**Longitudinal speed of sound and maximum zone-centre phonon frequency without LO shift in a set of crystals that contain indium**

We calculated the longitudinal speed of sound and maximum zone-centre phonon frequency without LO shift of 16 crystals that contain indium with SevenNet-l3i5 in SevenNet, and the table collects the results.

```
crystal,structure,longitudinal speed of sound (km/s),"max. phonon at Γ, no LO shift (cm⁻¹)"
ZnIn2SiO6,R-3,6.0,695.8
YAl2InN4,P2/m,7.3,672.3
Al2GaInO6,R3,7.6,670.0
AlInCd3O6,R3m,5.2,662.8
Sc4InN5,C2/m,8.2,607.1
Lu2GaInO6,R3,5.5,603.8
Y3GaInN5,R3m,6.5,581.7
In2O3,R-3c,5.7,569.6
GaInCd2O5,P6_3/mmc,5.1,544.5
AlIn5P6,Cm,5.2,400.8
Sc2GaInS6,Cm,4.3,385.8
In2TlP3,P3m1,4.1,327.0
Al2In3Sb3As2,Imm2,3.8,302.4
AlIn4Sb5,Cm,3.3,259.5
In2NiPdSn4,P-3m1,3.1,176.7
GaInSb2,R-3m,3.2,100.8
```

Sc4InN5 has the highest longitudinal speed of sound in the table, 8.2 km/s, and In2NiPdSn4 the lowest, 3.1 km/s. Crystals with a higher longitudinal speed of sound mostly have a higher maximum zone-centre phonon frequency without LO shift as well. For Sc4InN5 and ZnIn2SiO6, the longitudinal speed of sound is 8.2 km/s and 6.0 km/s, and the maximum zone-centre phonon frequency without LO shift is 607.1 cm⁻¹ and 695.8 cm⁻¹. Here the crystal with the higher longitudinal speed of sound has the lower maximum zone-centre phonon frequency without LO shift, against the tendency. These results say nothing about whether each crystal can be made. Several exist only as calculated structures.